Calculations with GPAW at the HSE06@PBE level supply the band gap, ionisation energy and electron affinity of the 10 films with (010) faces assembled in the table. The crystal structures used here had previously been relaxed with PBE.

```
crystal          crystal structure    film  band gap (eV)  ionisation energy (eV)  electron affinity (eV)
GeSnTeS(010)                    Cm   6.3 Å            0.9                     4.9                    4.01
Ga4As3P(010)                    Cm   6.0 Å            1.0                     5.5                    4.53
GeSn2Te2Se(010)             P2_1/m   8.7 Å            1.0                     4.8                    3.85
Ga2Te3(010)                     Cc   6.4 Å            1.2                     5.4                    4.21
Ag2GeS3(010)                Cmc2_1   7.0 Å            2.4                     6.6                    4.21
Al2GaAs2P(010)                  Cm   4.0 Å            2.7                     6.1                    3.36
Li2PdO2(010)                  Immm   5.7 Å            2.9                     5.6                    2.65
NaNO2(010)                    Imm2  11.0 Å            4.0                     7.6                    3.60
TaNbO5(010)                 P2_1/m   9.6 Å            4.1                     7.4                    3.36
TaGaO4(010)                 Pmc2_1  15.0 Å            4.7                     8.8                    4.16
```

On the whole, the ionisation energy and the band gap rise together: where the ionisation energy is higher, the band gap is usually larger too. One departure from the trend concerns Ag2GeS3(010) and Li2PdO2(010). Although the ionisation energy of Ag2GeS3(010) is higher, at 6.6 eV compared with 5.6 eV, its band gap is smaller, 2.4 eV against 2.9 eV. Those 4 crystals in the table that contain oxygen show a mean band gap of 3.9 eV, the rest one of 1.5 eV.